**The surface energy and mean nearest-neighbour distance of films that contain lithium**

The table below lists the calculated surface energy and mean nearest-neighbour distance of 7 films that contain lithium, obtained with MACE-MPA-0 in MACE.

```
crystal         crystal structure    film  surface energy (J/m²)  mean nearest-neighbour distance (Å)
LiOsO3(11-20)                R-3c   5.1 Å                   1.18                                1.880
Li2AlGaO4(010)               C2/m   4.3 Å                   1.77                                1.884
LiAlO2(11-20)                R-3m   7.1 Å                   1.94                                1.887
LiTaO3(11-20)                 R3c  10.4 Å                   1.15                                1.908
LiCoAs(100)                P4/nmm   9.4 Å                   1.06                                2.426
LiGaAsI(11-20)                R3m   8.3 Å                   0.31                                2.539
Li3Mg2(100)                  C2/m   7.2 Å                   0.71                                2.903
```

The largest mean nearest-neighbour distance in the table belongs to Li3Mg2(100) (2.903 Å), and the smallest to LiOsO3(11-20) (1.880 Å). Broadly, crystals with a higher surface energy tend to have a smaller mean nearest-neighbour distance. LiAlO2(11-20) does not fit this tendency: its surface energy is higher than that of LiOsO3(11-20) (1.94 J/m² against 1.18 J/m²), yet its mean nearest-neighbour distance is larger (1.887 Å against 1.880 Å).